Results for point defects in crystals that contain niobium: density of states near the Fermi level, distance to the site's neighbours and change in volume per atom

For 16 point defects in crystals that contain niobium, the table gives the density of states near the Fermi level, distance to the site's neighbours and change in volume per atom, all calculated in the unnamed code at the PBEsol level.

```
crystal,crystal structure,defect,DOS within 0.4 eV of the Fermi level (states/eV per atom),mean distance to neighbours (Å),change in volume (%)
NbN,NiAs type,"Zn-doped, cell of 36 atoms",0.3,2.237,-0.17
TiNbCN,R3m,"Zr-doped, cell of 28 atoms",0.3,2.220,1.96
Ti2NbSi2,P4/mbm,"Mn-doped, cell of 30 atoms",0.5,2.519,-1.04
ZrTi2NbSi8,Cm,"Sb-doped, cell of 48 atoms",0.4,2.654,1.62
Ta3Nb3C2N4,Cm,16.7% Si,0.4,2.354,2.95
Ca3NbO4,Pm-3m,"Mg-doped, cell of 32 atoms",0.4,2.182,-1.78
Nb4Al3,P6/mmm,"Hf-doped, cell of 28 atoms",0.8,3.066,0.76
NbSi3C4,P3m1,"B-doped, cell of 32 atoms",0.3,2.072,0.57
NbSi5C6,P3m1,4.17% B,0.2,2.076,0.40
Nb4WMo3,P4/mmm,"Cr-doped, cell of 32 atoms",0.7,2.738,-0.67
TiNb2Mo3,P4/mmm,"Hf-doped, cell of 24 atoms",1.1,2.788,0.62
Nb5Si3,P6_3/mcm,"Al-doped, cell of 32 atoms",0.7,2.801,0.62
Ta6NbCu2Ru5,Pm,"Mn-doped, cell of 28 atoms",0.6,2.801,-0.64
Nb3Ru,P4/mmm,"Ti-doped, cell of 32 atoms",0.7,2.766,-0.35
NbB2,P6/mmm,"Zr-doped, cell of 24 atoms",0.3,2.455,1.20
NbS,NiAs type,"Sb-doped, cell of 48 atoms",0.6,2.636,1.73
```

Knowing the density of states near the Fermi level of a crystal here doesn't tell you much about its change in volume per atom. The change in volume per atom ranges from -1.78 % for Mg-doped Ca3NbO4 up to 2.95 % for Ta3Nb3C2N4 with 16.7% Si.